Crystals that contain bromine compared by density and volume per atom

The table below lists the density and volume per atom of 11 crystals that contain bromine, as calculated with PBE in the unnamed code. The column for mean atomic mass is included for comparison. It is fixed by the formula rather than obtained from the calculations.

| crystal | structure | density (g/cm³) | volume per atom (Å³) | mean atomic mass (u) |
|---|---|---|---|---|
| B6Br | Pm-3m | 3.65 | 9.42 | 20.7 |
| V2Br | P6/mmm | 6.23 | 16.15 | 60.6 |
| HfBr | P2_13 | 9.66 | 22.20 | 129.2 |
| Au2Br | P6/mmm | 11.36 | 23.08 | 157.9 |
| PtBr | wurtzite | 9.33 | 24.46 | 137.5 |
| SbSeBr3 | P-6m2 | 4.58 | 31.92 | 88.1 |
| ZrBr2Cl | P6/mmm | 3.33 | 35.71 | 71.6 |
| RbBr | CsCl type | 3.73 | 36.85 | 82.7 |
| Te2Br3 | P-3m1 | 4.45 | 36.91 | 99.0 |
| CsBr | CsCl type | 4.18 | 42.27 | 106.4 |
| BaTlBr3 | cubic perovskite | 3.91 | 49.42 | 116.3 |

Crystals with a higher density mostly have a higher mean atomic mass as well. Compare V2Br with BaTlBr3. The density of V2Br is 6.23 g/cm³, that of BaTlBr3 3.91 g/cm³, and yet the mean atomic mass of V2Br (60.6 u) is lower than that of BaTlBr3 (116.3 u). Why is BaTlBr3 less dense than V2Br when its atoms are heavier? Its atoms take up more room, 49.42 Å³ per atom compared with 16.15 Å³, and since density is mean atomic mass over volume per atom, that accounts for the difference. No crystal in the table exceeds Au2Br in density, which reaches 11.36 g/cm³ there, and none falls below ZrBr2Cl, at 3.33 g/cm³.